We calculate the maximum zone-centre phonon frequency without LO shift and Poisson's ratio of 12 crystals that contain yttrium with MACE-MPA-0, using MACE 0.3.16, and collect the values in the table below. Unlike the other columns, the mean atomic mass requires no calculation beyond the formula.

```
crystal           max. phonon at Γ, no LO shift (cm⁻¹)  Poisson's ratio  mean atomic mass (u)
YNbZn2O6 (Cc)                                      717           0.3857                    41
YScBi2O6 (R3)                                      546           0.3442                    65
YIr5 (P6/mmm)                                      192           0.3424                   175
Y2GeSnO7 (Cm)                                      809           0.3382                    44
LaYNb2O8 (C2)                                      767           0.3254                    45
YGaIn2O6 (R3)                                      591           0.3238                    48
YN (P6_3/mmc)                                      406           0.2952                    51
Y3AlN4 (R-3m)                                      579           0.2903                    44
Y2Mn2AlSb (Amm2)                                   240           0.2362                    73
YMg (CsCl type)                                    209           0.2333                    57
YScN2 (I4_1/amd)                                   482           0.2193                    40
YSc4N5 (R-3m)                                      628           0.1755                    34
```

A higher maximum zone-centre phonon frequency without LO shift tends to go with a lower mean atomic mass in this table. The tendency does not hold between LaYNb2O8 and YScN2: the maximum zone-centre phonon frequency without LO shift is 767 cm⁻¹ for LaYNb2O8 and 482 cm⁻¹ for YScN2, but the mean atomic mass is 45 u for LaYNb2O8 and 40 u for YScN2, so LaYNb2O8 has the higher mean atomic mass. YIr5 marks the lower end of the maximum zone-centre phonon frequency without LO shift values with 192 cm⁻¹, and Y2GeSnO7 the upper end with 809 cm⁻¹. The 5 crystals that contain oxygen have a mean maximum zone-centre phonon frequency without LO shift of 686 cm⁻¹, the others a mean of 391 cm⁻¹.